This table holds calculated values for 6 crystals of space group R3m that contain nitrogen. It gives their effective hole mass, effective electron mass and volume per atom. PBEsol in SIESTA 5.4.2 was used.

| crystal | hole mass (mₑ) | electron mass (mₑ) | volume per atom (Å³) |
|---|---|---|---|
| Ga4InN5 | 0.382 | 0.10 | 12.3 |
| AlGa3InN5 | 0.469 | 0.14 | 12.1 |
| YSc2Ga2N5 | 0.665 | 0.41 | 11.2 |
| Sc4In3N7 | 0.427 | 0.48 | 11.9 |
| YSc2In2N5 | 0.415 | 0.53 | 12.5 |
| ScBN2 | 2.563 | 1.22 | 9.8 |

Crystals with a larger effective hole mass mostly have a smaller volume per atom. Compare AlGa3InN5 and Sc4In3N7. AlGa3InN5 has a larger effective hole mass, 0.469 mₑ against 0.427 mₑ. Yet its volume per atom is larger, 12.1 Å³ against 11.9 Å³. The largest value of the volume per atom is 12.5 Å³, for YSc2In2N5. The smallest is 9.8 Å³, for ScBN2.